Mean nearest-neighbour distance and density of states near the Fermi level computed for a set of crystals of space group R-3m

The table lists the mean nearest-neighbour distance and density of states near the Fermi level of 11 crystals of space group R-3m, calculated with r2SCAN+rVV10 in VASP. Unlike the other columns, the mean atomic mass was obtained from the formula alone.

```json
[
  {"crystal": "GaInAs2", "mean atomic mass (u)": 84, "mean nearest-neighbour distance (Å)": 2.7079, "DOS within 0.2 eV of the Fermi level (states/eV per atom)": 0.522},
  {"crystal": "NaSn2As2", "mean atomic mass (u)": 82, "mean nearest-neighbour distance (Å)": 2.7587, "DOS within 0.2 eV of the Fermi level (states/eV per atom)": 0.288},
  {"crystal": "Nb4WC5", "mean atomic mass (u)": 62, "mean nearest-neighbour distance (Å)": 2.2253, "DOS within 0.2 eV of the Fermi level (states/eV per atom)": 0.395},
  {"crystal": "Ti4TaC5", "mean atomic mass (u)": 43, "mean nearest-neighbour distance (Å)": 2.1710, "DOS within 0.2 eV of the Fermi level (states/eV per atom)": 0.203},
  {"crystal": "Ti4WC5", "mean atomic mass (u)": 44, "mean nearest-neighbour distance (Å)": 2.1584, "DOS within 0.2 eV of the Fermi level (states/eV per atom)": 0.212},
  {"crystal": "Ti3C2", "mean atomic mass (u)": 34, "mean nearest-neighbour distance (Å)": 2.1038, "DOS within 0.2 eV of the Fermi level (states/eV per atom)": 0.520},
  {"crystal": "Hf3C2", "mean atomic mass (u)": 112, "mean nearest-neighbour distance (Å)": 2.2569, "DOS within 0.2 eV of the Fermi level (states/eV per atom)": 0.468},
  {"crystal": "Zr3C2", "mean atomic mass (u)": 60, "mean nearest-neighbour distance (Å)": 2.2888, "DOS within 0.2 eV of the Fermi level (states/eV per atom)": 0.424},
  {"crystal": "NaMg2As2", "mean atomic mass (u)": 44, "mean nearest-neighbour distance (Å)": 2.6820, "DOS within 0.2 eV of the Fermi level (states/eV per atom)": 0.296},
  {"crystal": "CuO2", "mean atomic mass (u)": 32, "mean nearest-neighbour distance (Å)": 1.9196, "DOS within 0.2 eV of the Fermi level (states/eV per atom)": 0.876},
  {"crystal": "Y2B", "mean atomic mass (u)": 63, "mean nearest-neighbour distance (Å)": 2.5970, "DOS within 0.2 eV of the Fermi level (states/eV per atom)": 1.756}
]
```

The calculated mean nearest-neighbour distance was largest for NaSn2As2 (2.7587 Å) and smallest for CuO2 (1.9196 Å). Crystals with a higher mean atomic mass mostly had a larger mean nearest-neighbour distance as well.

Against this tendency, the mean nearest-neighbour distance of Hf3C2 (2.2569 Å) was smaller than that of NaMg2As2 (2.6820 Å), even though its mean atomic mass was higher (112 u against 44 u). For Ti3C2 2.1038 Å, Zr3C2 2.2888 Å, Hf3C2 2.2569 Å, in which one element moved down its group, the mean nearest-neighbour distance did not follow a single direction.